**Minimum direct gap, density and volume per atom for a set of crystals of space group Cm**

This table holds the minimum direct gap, density and volume per atom that I calculated for 8 crystals of space group Cm. The calculations were done with PBEsol in VASP.

```
crystal      minimum direct gap (eV)  density (g/cm³)  volume per atom (Å³)
Al5Ga3As4P4                     0.38             3.62                  22.0
MgNbVO6                         2.53             4.21                  11.6
MgZn3Se2S2                      1.51             4.25                  21.6
Al2BAsN4                        1.75             4.30                   9.4
MgCd5SeS5                       1.20             4.58                  25.0
Al2In2BAs5                      0.34             4.90                  22.7
AlGa3Sb4                        0.20             5.22                  28.7
Ba3HfAl2O8                      3.07             6.95                  13.2
```

Crystals with a larger minimum direct gap mostly have a smaller volume per atom. An exception is Ba3HfAl2O8: its minimum direct gap (3.07 eV) is larger than that of Al2BAsN4 (1.75 eV), yet its volume per atom (13.2 Å³) is larger than that of Al2BAsN4 (9.4 Å³). The largest minimum direct gap in the table belongs to Ba3HfAl2O8 (3.07 eV), the smallest to AlGa3Sb4 (0.20 eV).